Listed below are the maximum atomic spin moments of 7 crystals of 5 elements, as calculated in GPAW 26.7.0 with RPBE. The crystal structures used in these calculations had previously been relaxed with PBEsol. It should be kept in mind that the mean atomic mass follows from the formula and is therefore not an outcome of the calculations.

| crystal | structure | max. spin moment of an atom (μB) | mean atomic mass (u) |
|---|---|---|---|
| TaNbIr4Mo2Si4 | Pm | 0.323 | 112.25 |
| TlFeNiTeS | C222_1 | 1.804 | 95.72 |
| FeCoSb2PS | Pm | 0.813 | 70.22 |
| HfTiNb4Mn2P4 | Pm | 1.909 | 69.31 |
| BaSrFeBiO6 | F-43m | 2.539 | 58.58 |
| NaLaTaFeO6 | F-43m | 0.906 | 49.47 |
| Mg2Cr2P2BrCl | Cmm2 | 3.334 | 41.24 |

The largest maximum atomic spin moment in the table belongs to Mg2Cr2P2BrCl, at 3.334 μB, while the smallest is that of TaNbIr4Mo2Si4, at 0.323 μB. In most cases, a larger maximum atomic spin moment is accompanied by a lower mean atomic mass. HfTiNb4Mn2P4 departs from this tendency: its maximum atomic spin moment is larger than that of NaLaTaFeO6 (1.909 μB against 0.906 μB), yet its mean atomic mass is higher (69.31 u against 49.47 u).